Surface energy and net spin moment per atom in films with (010) faces, calculated values

The surface energy and net spin moment per atom shown for these 6 films with (010) faces come from PBE calculations run in VASP 6.6.1.

\begin{tabular}{lrrrr}
\hline
crystal & crystal structure & film & surface energy (J/m²) & net moment per atom (μB) \\
\hline
Fe2NiPt(010) & C2/m & 4.0 Å & 2.01 & 1.760 \\
VO2(010) & Pnma & 5.8 Å & 0.20 & 0.333 \\
CoNi2Pd(010) & C2/m & 7.8 Å & 1.93 & 0.916 \\
Fe2CoPt(010) & Immm & 6.4 Å & 1.89 & 1.998 \\
Fe3Ni2(010) & Fmmm & 3.8 Å & 2.21 & 1.997 \\
FeCo(010) & P2\_1/m & 8.0 Å & 2.30 & 2.258 \\
\hline
\end{tabular}

The surface energy ranges from 0.20 J/m² for VO2(010) to 2.30 J/m² for FeCo(010). In most cases, a crystal with a higher surface energy also has a larger net spin moment per atom. One exception is Fe2NiPt(010). It has a higher surface energy than Fe2CoPt(010), 2.01 J/m² against 1.89 J/m², but a smaller net spin moment per atom, 1.760 μB against 1.998 μB.